Calculated maximum shift of a host atom and maximum gap near the Fermi level for 9 point defects in crystals that contain zinc are tabulated here. Method: PBEsol, program: GPAW.

| crystal | crystal structure | defect | max. shift of a host atom (Å) | max. gap near the Fermi level (eV) |
|---|---|---|---|---|
| ZnHgSeS | R3m | S vacancy, cell of 27 atoms | 0.659 | 1.3 |
| K4ZnAs2 | R-3m | K interstitial, cell of 29 atoms | 0.441 | 0.7 |
| Zn7Te3Se2S2 | Cm | Zn vacancy (site 7 of 7), cell of 27 atoms | 0.351 | 0.9 |
| MgZnS2 | P-4m2 | He interstitial, +1.5% biaxial strain in the (001) plane, cell of 33 atoms | 0.068 | 2.5 |
| ZnS | wurtzite | S vacancy, cell of 35 atoms | 0.517 | 2.0 |
| MgZn3SeS3 | R3m | Zn vacancy (next to 4 S), cell of 31 atoms | 0.134 | 1.8 |
| ZnSe | wurtzite | Se vacancy, cell of 35 atoms | 0.736 | 1.5 |
| ZnTe | I-4m2 | Zn vacancy, +1.6% biaxial strain in the (001) plane, cell of 31 atoms | 0.179 | 1.2 |
| Zn3SeS2 | I-4m2 | Se vacancy, −1.5% biaxial strain in the (001) plane, cell of 29 atoms | 0.678 | 1.9 |

This table shows no consistent relation between the maximum shift of a host atom and the maximum gap near the Fermi level. Averaged over the 6 crystals that contain sulfur, the maximum gap near the Fermi level is 1.7 eV, against 1.1 eV for the remaining ones.